# Crystals of two elements: Fermi velocity and density of states near the Fermi level

Calculated values of Fermi velocity and density of states near the Fermi level for 15 crystals of two elements are collected in the table. The calculations used LDA in FLEUR. The crystal structures were relaxed beforehand with another method, PBEsol. Mean atomic masses are taken from the formula and are not results of the calculations.

| crystal | structure | mean Fermi velocity (×10⁵ m/s) | mean atomic mass (u) | DOS within 0.2 eV of the Fermi level (states/eV per atom) |
|---|---|---|---|---|
| CdAu | NiAs type | 11.30 | 154.7 | 0.3 |
| InAu | P4/mmm | 11.30 | 155.9 | 0.4 |
| InPd | CsCl type | 9.63 | 110.6 | 0.4 |
| GaTe | rock salt | 11.45 | 98.7 | 0.4 |
| W3Mo | Cmmm | 7.35 | 161.9 | 0.5 |
| SnSb | WC type | 11.79 | 120.2 | 0.5 |
| WMo2 | I4/mmm | 6.95 | 125.2 | 0.6 |
| AlCo | WC type | 3.75 | 43.0 | 0.8 |
| TiSb | NiAs type | 2.46 | 84.8 | 0.9 |
| ZrHf | WC type | 2.97 | 134.9 | 0.9 |
| NbCo3 | Cu3Au type | 2.67 | 67.4 | 1.0 |
| AgPd3 | Cmmm | 3.39 | 106.8 | 1.1 |
| CoW | WC type | 3.25 | 121.4 | 1.1 |
| YCd | CsCl type | 2.91 | 100.7 | 1.2 |
| SrCa | Pmma | 2.24 | 63.8 | 1.3 |

The density of states near the Fermi level is highest for SrCa (1.3 states/eV per atom) and lowest for CdAu (0.3 states/eV per atom). As a rule, a higher density of states near the Fermi level goes with a lower Fermi velocity in this table. Compare AgPd3 with TiSb: AgPd3 has the higher density of states near the Fermi level, 1.1 states/eV per atom against 0.9 states/eV per atom, and still its Fermi velocity (3.39 ×10⁵ m/s) is higher than that of TiSb (2.46 ×10⁵ m/s). In SnSb versus CdAu the tendency breaks down too. Although SnSb has the higher density of states near the Fermi level, at 0.5 states/eV per atom against 0.3 states/eV per atom, the Fermi velocity of SnSb (11.79 ×10⁵ m/s) is higher than that of CdAu (11.30 ×10⁵ m/s).